This table holds density, mean nearest-neighbour distance and formation energy for 13 crystals of space group Ama2. The values come from PBE calculations run in GPAW.

```json
[
  {"crystal": "LiGaSe2", "density (g/cm³)": 4.0, "mean nearest-neighbour distance (Å)": 2.4213, "formation energy (eV/atom)": -0.8658},
  {"crystal": "ZnGa2S4", "density (g/cm³)": 3.6, "mean nearest-neighbour distance (Å)": 2.3089, "formation energy (eV/atom)": -0.7217},
  {"crystal": "AlGaAg2S4", "density (g/cm³)": 4.1, "mean nearest-neighbour distance (Å)": 2.3274, "formation energy (eV/atom)": -0.5475},
  {"crystal": "GaCuSeS", "density (g/cm³)": 4.8, "mean nearest-neighbour distance (Å)": 2.3566, "formation energy (eV/atom)": -0.4892},
  {"crystal": "SnPb2S4", "density (g/cm³)": 5.7, "mean nearest-neighbour distance (Å)": 2.5642, "formation energy (eV/atom)": -0.4478},
  {"crystal": "SnPb2Se4", "density (g/cm³)": 6.5, "mean nearest-neighbour distance (Å)": 2.7054, "formation energy (eV/atom)": -0.4324},
  {"crystal": "SnPb2Te4", "density (g/cm³)": 6.7, "mean nearest-neighbour distance (Å)": 2.9191, "formation energy (eV/atom)": -0.2325},
  {"crystal": "TaNbC2", "density (g/cm³)": 10.7, "mean nearest-neighbour distance (Å)": 2.2700, "formation energy (eV/atom)": -0.2283},
  {"crystal": "NbV2Ga", "density (g/cm³)": 7.3, "mean nearest-neighbour distance (Å)": 2.5137, "formation energy (eV/atom)": -0.1446},
  {"crystal": "NbV2Al", "density (g/cm³)": 6.1, "mean nearest-neighbour distance (Å)": 2.5193, "formation energy (eV/atom)": -0.1291},
  {"crystal": "Cu2AuSn", "density (g/cm³)": 11.0, "mean nearest-neighbour distance (Å)": 2.6579, "formation energy (eV/atom)": -0.0098},
  {"crystal": "NbV2Zn", "density (g/cm³)": 7.3, "mean nearest-neighbour distance (Å)": 2.5024, "formation energy (eV/atom)": 0.0531},
  {"crystal": "NbV2In", "density (g/cm³)": 7.7, "mean nearest-neighbour distance (Å)": 2.6236, "formation energy (eV/atom)": 0.0979}
]
```

Crystals with a higher formation energy mostly have a higher density as well. Compare NbV2Zn with TaNbC2. With 0.0531 eV/atom, NbV2Zn has a higher formation energy than TaNbC2 (-0.2283 eV/atom), and still its density of 7.3 g/cm³ is lower than that of TaNbC2, which is 10.7 g/cm³.